## Computed maximum zone-centre phonon frequency without LO shift, elastic constant C12 and elastic constant C11 for crystals of three elements

Each row is one of 16 crystals of three elements, and the columns give its maximum zone-centre phonon frequency without LO shift, elastic constant C12 and elastic constant C11 as calculated with PET-OMat-S using UPET.

<table>
<tr><th>crystal</th><th>max. phonon at Γ, no LO shift (cm⁻¹)</th><th>C12 (GPa)</th><th>C11 (GPa)</th></tr>
<tr><td>Y2BiSb (R-3m)</td><td>165</td><td>28.66</td><td>89</td></tr>
<tr><td>SmLuTe2 (R-3m)</td><td>148</td><td>36.45</td><td>89</td></tr>
<tr><td>Al4SbAs3 (P-43m)</td><td>373</td><td>45.53</td><td>95</td></tr>
<tr><td>SrCuSb (half-Heusler)</td><td>149</td><td>20.62</td><td>96</td></tr>
<tr><td>BePbS2 (P4/mmm)</td><td>262</td><td>56.66</td><td>102</td></tr>
<tr><td>ScIn3C3 (P-6m2)</td><td>508</td><td>89.58</td><td>150</td></tr>
<tr><td>YMn2Al3 (P6/mmm)</td><td>364</td><td>58.67</td><td>162</td></tr>
<tr><td>ScHfMn4 (F-43m)</td><td>311</td><td>110.50</td><td>179</td></tr>
<tr><td>MgRuO3 (R-3)</td><td>601</td><td>117.07</td><td>189</td></tr>
<tr><td>FeIr3Sn4 (R3)</td><td>195</td><td>118.93</td><td>221</td></tr>
<tr><td>NbCo2Mo (P4mm)</td><td>224</td><td>232.42</td><td>231</td></tr>
<tr><td>Zn2AuRe (P4/mmm)</td><td>201</td><td>138.61</td><td>235</td></tr>
<tr><td>Ni3RuSi4 (R3)</td><td>407</td><td>155.42</td><td>282</td></tr>
<tr><td>TaNbW2 (P4mm)</td><td>230</td><td>179.40</td><td>346</td></tr>
<tr><td>Ti4SiN3 (P6_3/mmc)</td><td>575</td><td>134.41</td><td>369</td></tr>
<tr><td>FeRe3Si4 (R3)</td><td>444</td><td>177.40</td><td>376</td></tr>
</table>

The highest elastic constant C12 in the table belongs to NbCo2Mo (232.42 GPa), the lowest to SrCuSb (20.62 GPa). Where the elastic constant C12 is higher, the elastic constant C11 is usually higher too.

Ti4SiN3 and NbCo2Mo break the rule: NbCo2Mo has a higher elastic constant C12 (232.42 GPa against 134.41 GPa) and still a lower elastic constant C11 (231 GPa against 369 GPa). Take the 3 crystals that contain antimony. Their mean elastic constant C12 is 31.60 GPa, against 123.50 GPa for the others.